Crystals of space group P4/mmm: calculated density of states near the Fermi level and Fermi velocity

The table lists the density of states near the Fermi level and Fermi velocity of 16 crystals of space group P4/mmm, calculated with AM05 in SIESTA 5.4.2. A prior relaxation with PBEsol provided the crystal structures for these calculations. Values of mean atomic mass follow from each formula and are not outputs of the calculations.

```
crystal	DOS within 0.2 eV of the Fermi level (states/eV per atom)	mean atomic mass (u)	mean Fermi velocity (×10⁵ m/s)
ZrVN2	0.745	43	4.343
NbVN2	0.704	43	4.893
Al2NiRh	0.419	54	4.781
Al2CoRh	0.417	54	3.131
Ti2CoCu	1.138	55	2.778
FeNi	0.630	57	4.515
TiTaC2	0.290	63	7.094
HfVN2	0.726	64	4.407
VWN2	0.767	66	4.396
TiNbRu2	0.750	86	3.555
TiRu2Mo	0.744	86	4.404
Al2PtRh	0.398	88	6.238
TiRu2W	0.712	108	4.520
Hf2CoCu	0.818	120	3.887
Ta2CoCu	0.908	121	4.169
FePt	0.645	125	5.183
```

Where the Fermi velocity is higher, the density of states near the Fermi level is usually lower. Compare HfVN2 and Al2CoRh: the Fermi velocity is 4.407 ×10⁵ m/s for HfVN2 and 3.131 ×10⁵ m/s for Al2CoRh, yet the density of states near the Fermi level of HfVN2, 0.726 states/eV per atom, is higher than that of Al2CoRh, 0.417 states/eV per atom. Averaged over the 3 crystals that contain copper, the density of states near the Fermi level is 0.955 states/eV per atom, compared with 0.611 states/eV per atom for the rest.